Crystals that contain magnesium compared by extinction coefficient at 193 nm, refractive index at 193 nm and reflectance at 589 nm

The table below gives the extinction coefficient at 193 nm, refractive index at 193 nm and reflectance at 589 nm of 8 crystals that contain magnesium, calculated with r2SCAN (shifted to the evGW@r2SCAN gap) in VASP 6.6.1.

```
crystal	structure	extinction coefficient at 193 nm	refractive index at 193 nm	reflectance at 589 nm (%)
Mg3ZnSe4	P-43m	0.704	3.056	12.88
Mg3ZnSe2S2	Cmm2	0.559	2.814	11.91
Mg3ZnS4	P-43m	0.300	2.684	10.84
MgBeGe2P4	I-4	2.775	2.011	28.45
Mg3BeGe4P8	C2	2.649	2.200	26.99
Mg3ZnSe2S2	Pm	0.572	2.790	11.89
MgGeP2	I-42d	2.578	1.977	27.25
MgBe3Ge4P8	C2	2.937	2.119	28.58
```

Of all the crystals listed, MgBe3Ge4P8 has the highest reflectance at 589 nm (28.58 %) and Mg3ZnS4 the lowest (10.84 %). You will see that extinction coefficient at 193 nm and reflectance at 589 nm tend to rise together: where the extinction coefficient at 193 nm is higher, the reflectance at 589 nm is mostly higher as well. A counterexample is Mg3BeGe4P8, which has a higher extinction coefficient at 193 nm than MgGeP2 (2.649 against 2.578) and still a reflectance at 589 nm that is lower (26.99 % against 27.25 %). Among the crystals that contain germanium, of which there are 4, the reflectance at 589 nm averages 27.82 %. The rest of the table averages 11.88 %.